### Point defects in crystals that contain oxygen: density of states near the Fermi level and distance to the site's neighbours

This table summarizes density of states near the Fermi level and distance to the site's neighbours of 11 point defects in crystals that contain oxygen, as computed at the SCAN level with VASP.

| crystal | crystal structure | defect | DOS within 0.4 eV of the Fermi level (states/eV per atom) | mean distance to neighbours (Å) |
|---|---|---|---|---|
| TaWO4 | Cmmm | 25% Br | 0.383 | 2.664 |
| CdO | rock salt | 12.5% As | 0.278 | 2.539 |
| OsO2 | P4_2/mnm | Bi-doped, cell of 24 atoms | 0.425 | 2.221 |
| Nb4O5 | P4_2/nmc | 10% N | 0.355 | 2.133 |
| NbO | Pm-3m | 16.7% W | 0.442 | 2.067 |
| LiInO | P4/mmm | 25% Mg, −1.5% biaxial strain in the (001) plane | 0.137 | 2.032 |
| Ir3RuO8 | Cmmm | Sb-doped, cell of 24 atoms | 0.410 | 1.991 |
| MoO2 | P4_2/mnm | Ta-doped, cell of 24 atoms | 0.224 | 1.989 |
| Ag3O4 | P2_1/c | 16.7% Au | 0.388 | 1.983 |
| NbCrO4 | I-4m2 | 25% N | 0.124 | 1.961 |
| CuO | P4_2/mmc | 25% N | 0.432 | 1.892 |

In this set, density of states near the Fermi level and distance to the site's neighbours appear unrelated. Distances to the site's neighbours range from 1.892 Å for CuO with 25% N to 2.664 Å for TaWO4 with 25% Br. Despite similar densities of states near the Fermi level, 0.383 states/eV per atom for TaWO4 with 25% Br and 0.388 states/eV per atom for Ag3O4 with 16.7% Au, their distances to the site's neighbours differ clearly: 2.664 Å against 1.983 Å.